# Defect formation energy and gap between filled and empty levels for point defects in crystals that contain gallium

Using Quantum ESPRESSO 7.5 with PBE, we calculated the defect formation energy and gap between filled and empty levels of 8 point defects in crystals that contain gallium, and the results are collected in the table.

| crystal | crystal structure | defect | defect formation energy (eV) | gap between filled and empty levels (eV) |
|---|---|---|---|---|
| Ga3AlN4 | P3m1 | Ga-on-Al antisite, cell of 32 atoms | 1.827 | 2.12 |
| YGaIn2O6 | R3 | Ga interstitial, cell of 41 atoms | 3.629 | 0.00 |
| AlGa2As3 | Imm2 | Ga vacancy, cell of 29 atoms | 3.485 | 0.00 |
| GaInN2 | P-4m2 | In-on-Ga antisite, cell of 32 atoms | 1.061 | 0.18 |
| Al2Ga3InN6 | P3m1 | Al-on-Ga antisite (site 1 of 3), cell of 36 atoms | −1.813 | 1.09 |
| Al2Ga2AsP3 | Pmm2 | Al-on-P antisite (site 1 of 2), cell of 32 atoms | 3.557 | 0.00 |
| GaInBiAs | R3m | Bi vacancy, cell of 27 atoms | 1.908 | 0.00 |
| Ga2AsP | R3m | P-on-As antisite, cell of 28 atoms | −0.185 | 0.78 |

Of the entries, 3 contain nitrogen. Their mean gap between filled and empty levels is 1.13 eV, against 0.16 eV for the remainder. Across the table, gap between filled and empty levels mostly falls as defect formation energy increases, so a higher defect formation energy tends to mean a smaller gap between filled and empty levels. The Ga-on-Al antisite in Ga3AlN4 and the P-on-As antisite in Ga2AsP run against this tendency: the Ga-on-Al antisite in Ga3AlN4 has the higher defect formation energy of the two (1.827 eV against −0.185 eV), yet its gap between filled and empty levels is larger (2.12 eV against 0.78 eV).